This memo covers 13 crystals of space group P-6m2. Their densities of states near the Fermi level come from SCAN calculations run in GPAW and are given in the table that follows. The structures used here were first relaxed with rev-vdW-DF2. The tabulated values were then calculated on those fixed structures. Do not count the mean atomic mass among the computed results. It is fixed by the formula.

```json
[
  {"crystal": "ZrMoTe4", "DOS within 0.2 eV of the Fermi level (states/eV per atom)": 0.23, "mean atomic mass (u)": 116.26},
  {"crystal": "TaWS4", "DOS within 0.2 eV of the Fermi level (states/eV per atom)": 0.38, "mean atomic mass (u)": 82.17},
  {"crystal": "TaWSe4", "DOS within 0.2 eV of the Fermi level (states/eV per atom)": 0.42, "mean atomic mass (u)": 113.45},
  {"crystal": "RuBPN", "DOS within 0.2 eV of the Fermi level (states/eV per atom)": 0.50, "mean atomic mass (u)": 39.22},
  {"crystal": "TaWTe4", "DOS within 0.2 eV of the Fermi level (states/eV per atom)": 0.51, "mean atomic mass (u)": 145.86},
  {"crystal": "ReWTe4", "DOS within 0.2 eV of the Fermi level (states/eV per atom)": 0.51, "mean atomic mass (u)": 146.74},
  {"crystal": "NbMoTe4", "DOS within 0.2 eV of the Fermi level (states/eV per atom)": 0.53, "mean atomic mass (u)": 116.54},
  {"crystal": "TiReTe4", "DOS within 0.2 eV of the Fermi level (states/eV per atom)": 0.55, "mean atomic mass (u)": 124.08},
  {"crystal": "ReMoS4", "DOS within 0.2 eV of the Fermi level (states/eV per atom)": 0.55, "mean atomic mass (u)": 68.40},
  {"crystal": "PtTeS", "DOS within 0.2 eV of the Fermi level (states/eV per atom)": 0.56, "mean atomic mass (u)": 118.25},
  {"crystal": "TaMoTe2S2", "DOS within 0.2 eV of the Fermi level (states/eV per atom)": 0.69, "mean atomic mass (u)": 99.37},
  {"crystal": "ReTeS", "DOS within 0.2 eV of the Fermi level (states/eV per atom)": 0.77, "mean atomic mass (u)": 115.29},
  {"crystal": "TaFeTe2S2", "DOS within 0.2 eV of the Fermi level (states/eV per atom)": 0.79, "mean atomic mass (u)": 92.69}
]
```

Of the crystals listed, TaFeTe2S2 has the highest density of states near the Fermi level (0.79 states/eV per atom) and ZrMoTe4 has the lowest density of states near the Fermi level (0.23 states/eV per atom). The mean atomic mass and the density of states near the Fermi level of these crystals do not follow each other in any clear way.